Here we collect calculated mean nearest-neighbour distance and density for 9 crystals that contain arsenic. The calculations used PBEsol and were run in VASP. The mean atomic mass in the table is not a result of the calculations. It follows directly from the formula.

\begin{tabular}{lrrrr}
\hline
crystal & structure & mean nearest-neighbour distance (Å) & mean atomic mass (u) & density (g/cm³) \\
\hline
TaNb3Sb2As2 & Cm & 2.641 & 106.63 & 9.4 \\
Nb6AlAs & Pm-3 & 2.620 & 82.42 & 8.2 \\
Ga2In8As8PN & C2 & 2.470 & 85.12 & 5.6 \\
Fe8PbSbAs2 & I4mm & 2.451 & 77.13 & 9.0 \\
Ga12BiSb4AsP6 & Cm & 2.424 & 74.73 & 5.2 \\
Al5As4N & R3m & 2.285 & 44.86 & 3.7 \\
Al4AsN3 & Amm2 & 1.975 & 28.11 & 3.6 \\
Pb3As2O8 & C2 & 1.878 & 69.19 & 7.6 \\
B5As2N3 & R3m & 1.669 & 24.59 & 4.6 \\
\hline
\end{tabular}

The mean nearest-neighbour distance ranges from 1.669 Å for B5As2N3 to 2.641 Å for TaNb3Sb2As2. The mean atomic mass and the mean nearest-neighbour distance tend to go together in this table: a higher mean atomic mass usually comes with a larger mean nearest-neighbour distance. Compare Ga2In8As8PN with Nb6AlAs. Although Ga2In8As8PN has the higher mean atomic mass (85.12 u versus 82.42 u), its mean nearest-neighbour distance of 2.470 Å is smaller than the 2.620 Å of Nb6AlAs.